I calculated the elastic constant C11 and lattice parameter c of 7 crystals of space group I4_1md that contain oxygen with PBEsol, running the unnamed code, and set out the values in the table below.

| crystal | C11 (GPa) | c (Å) |
|---|---|---|
| NbVO4 | 481.66 | 5.887 |
| AlIrO4 | 498.44 | 5.969 |
| SnSiO4 | 409.66 | 5.905 |
| VSiO4 | 523.46 | 5.731 |
| MoSnO4 | 423.52 | 6.420 |
| GaIrO4 | 453.91 | 6.153 |
| InIrO4 | 390.49 | 6.525 |

Of the crystals in the table, VSiO4 has the highest elastic constant C11, 523.46 GPa, and InIrO4 the lowest, 390.49 GPa. There is a tendency, though not a strict one, for the elastic constant C11 to decrease as the lattice parameter c increases. I note an exception in GaIrO4 and SnSiO4. Although GaIrO4 has a larger lattice parameter c (6.153 Å) than SnSiO4 (5.905 Å), its elastic constant C11 of 453.91 GPa is higher than the 409.66 GPa found for SnSiO4. A steady fall of the elastic constant C11 appears in the series AlIrO4 498.44 GPa, GaIrO4 453.91 GPa, InIrO4 390.49 GPa, in which only one element changes, moving down a group.